Here we summarize MS2 calculations in VASP of the minimum direct gaps for 6 crystals of space group R-3m. The crystal structures were relaxed beforehand with PBE. The mean atomic mass is included for reference and follows from the formula, not from any calculation.

| crystal | minimum direct gap (eV) | mean atomic mass (u) |
|---|---|---|
| LiPO2 | 1.61 | 17.48 |
| LiAsO2 | 1.64 | 28.46 |
| LiSbO2 | 1.17 | 40.17 |
| LiBiO2 | 1.44 | 61.98 |
| LaAuO2 | 2.81 | 91.97 |
| Rb3Au3Sb2 | 1.31 | 136.35 |

The minimum direct gap spans from 1.17 eV for LiSbO2 to 2.81 eV for LaAuO2. Across the table, the mean atomic mass does not follow the minimum direct gap in any obvious way. In the series LiPO2 1.61 eV, LiAsO2 1.64 eV, LiSbO2 1.17 eV, LiBiO2 1.44 eV, with one element changing down its group, the minimum direct gap does not follow a single direction.